**Films with (100) faces: calculated density of states near the Fermi level and work function**

Below are density of states near the Fermi level and work function of 7 films with (100) faces. They come from vdW-DF calculations run in SIESTA 5.4.2. Structure relaxation was done separately, with PBE.

| crystal | crystal structure | film | DOS within 0.2 eV of the Fermi level (states/eV per atom) | work function (eV) |
|---|---|---|---|---|
| TaW(100) | Cmmm | 8.1 Å | 1.039 | 3.41 |
| VAl3(100) | I4/mmm | 3.8 Å | 0.765 | 4.07 |
| TaVP2(100) | Imm2 | 9.7 Å | 0.691 | 4.58 |
| TiPdSi2(100) | Pmn2_1 | 5.9 Å | 0.683 | 4.50 |
| TaWN2(100) | Imm2 | 7.3 Å | 0.492 | 4.32 |
| ZrHfSi2(100) | P2_1/m | 15.9 Å | 0.442 | 3.41 |
| Al5As2N3(100) | I-4m2 | 5.3 Å | 0.102 | 4.09 |

Knowing the work function of a crystal here says little about its density of states near the Fermi level. VAl3(100) and Al5As2N3(100) have nearly the same work function, 4.07 eV and 4.09 eV. Their density of states near the Fermi level differs clearly: 0.765 states/eV per atom against 0.102 states/eV per atom.